### Maximum gap near the Fermi level and maximum shift of a host atom across point defects in crystals that contain indium

Calculations with LDA in the unnamed code supplied the maximum gap near the Fermi level and maximum shift of a host atom for the 18 point defects in crystals that contain indium listed here.

| crystal | crystal structure | defect | max. gap near the Fermi level (eV) | max. shift of a host atom (Å) |
|---|---|---|---|---|
| Sc3InN4 | Pmmm | N vacancy (site 2 of 3), cell of 31 atoms | 0.3 | 0.14 |
| Sc2InN3 | P-3m1 | Sc vacancy, +3% biaxial strain in the (0001) plane, cell of 23 atoms | 1.4 | 0.16 |
| Sc3Al3GaIn4BN12 | P3 | N vacancy (site 1 of 8), cell of 23 atoms | 0.7 | 0.50 |
| ScAlGaInO6 | R3 | Al-on-Sc antisite, cell of 40 atoms | 3.2 | 0.17 |
| Ga3InCu4O8 | C2/m | Ga vacancy (site 1 of 2), cell of 31 atoms | 0.8 | 0.22 |
| In3AsP2 | P3m1 | In vacancy (next to 3 As and 1 P), cell of 23 atoms | 0.2 | 0.38 |
| InPS4 | I-4 | In-on-P antisite, cell of 30 atoms | 1.7 | 0.43 |
| ScZnInO4 | R3m | Sc vacancy, cell of 27 atoms | 1.8 | 0.42 |
| GaIn3SbP3 | R3m | Ga vacancy, cell of 31 atoms | 0.2 | 2.04 |
| NaInW2O8 | P2 | O vacancy (site 4 of 4), cell of 23 atoms | 1.8 | 0.42 |
| YInCdO4 | R3m | In vacancy, cell of 27 atoms | 1.4 | 0.41 |
| In4SeS5 | C2 | S-on-Se antisite, cell of 40 atoms | 0.2 | 0.10 |
| Ga2In3As2P3 | Imm2 | In vacancy (site 2 of 3), cell of 29 atoms | 0.3 | 0.45 |
| AlInO3 | R3c | Al vacancy, cell of 39 atoms | 2.6 | 0.30 |
| InGaZnO4 | R3m | Ga interstitial, cell of 29 atoms | 0.7 | 1.27 |
| AlGaInAs3 | Cm | In-on-Al antisite (site 2 of 2), cell of 36 atoms | 0.5 | 0.14 |
| Al2GaInN4 | I-4 | Ga vacancy, cell of 39 atoms | 1.8 | 0.28 |
| AlGa2InO6 | R3 | In vacancy, cell of 39 atoms | 2.9 | 0.19 |

No consistent connection between maximum shift of a host atom and maximum gap near the Fermi level can be read from these values.